## Computed Young's modulus, elastic constant C44 and mean nearest-neighbour distance for crystals of four elements

We calculated the Young's modulus, elastic constant C44 and mean nearest-neighbour distance of 18 crystals of four elements with GFN1-xTB in tblite. The results are collected in the table.

| crystal | structure | Young's modulus (GPa) | C44 (GPa) | mean nearest-neighbour distance (Å) |
|---|---|---|---|---|
| AlGa5SbAs5 | P3m1 | 54.1 | 21.35 | 2.4909 |
| Al2GaIn4P7 | R3m | 75.0 | 25.67 | 2.4741 |
| Ti3V2CN4 | R-3m | 291.8 | 114.26 | 2.0053 |
| AlB5As2P4 | P3m1 | 210.1 | 67.11 | 1.9662 |
| Al2GaInP4 | R3m | 85.8 | 28.96 | 2.4143 |
| Al2InAsP4 | P3m1 | 51.7 | 27.51 | 2.4160 |
| Al4GaAs4P | I-4 | 79.9 | 40.96 | 2.3986 |
| AlB4As4N | R3m | 249.7 | 77.49 | 1.9391 |
| Al3Ga3SbAs5 | P3m1 | 62.0 | 22.51 | 2.4545 |
| HfSi4GeN8 | R3m | 342.1 | 132.11 | 1.8910 |
| Al4GaInP6 | P3m1 | 86.8 | 29.67 | 2.4135 |
| Al4SbAsP2 | I-42m | 78.0 | 37.03 | 2.4042 |
| Si4GeSnC4 | P3m1 | 208.2 | 60.06 | 1.9771 |
| ZnPb3Te3Se | P4/mmm | 97.8 | 16.57 | 2.9952 |
| GaIn2AsP2 | I-4m2 | 63.8 | 26.47 | 2.5102 |
| TiSi8SnC10 | R3m | 277.1 | 79.97 | 1.9299 |
| HfTi3CN3 | P4mm | 307.2 | 106.99 | 2.0569 |
| AlGa3TlAs5 | R3m | 58.9 | 19.09 | 2.4964 |

Crystals with a larger mean nearest-neighbour distance mostly have a lower elastic constant C44. The tendency fails for Ti3V2CN4 and AlB4As4N. Although Ti3V2CN4 has the larger mean nearest-neighbour distance, 2.0053 Å against 1.9391 Å, its elastic constant C44 of 114.26 GPa is higher than the 77.49 GPa of AlB4As4N. Another case is HfTi3CN3, whose mean nearest-neighbour distance (2.0569 Å) is larger than that of AlB5As2P4 (1.9662 Å), while its elastic constant C44 (106.99 GPa) is higher than that of AlB5As2P4 (67.11 GPa). The mean elastic constant C44 is 107.71 GPa for the 4 crystals that contain nitrogen and 35.92 GPa for all others.

Some of these crystals exist only on paper, and calculations of this kind do not show which of them can be made.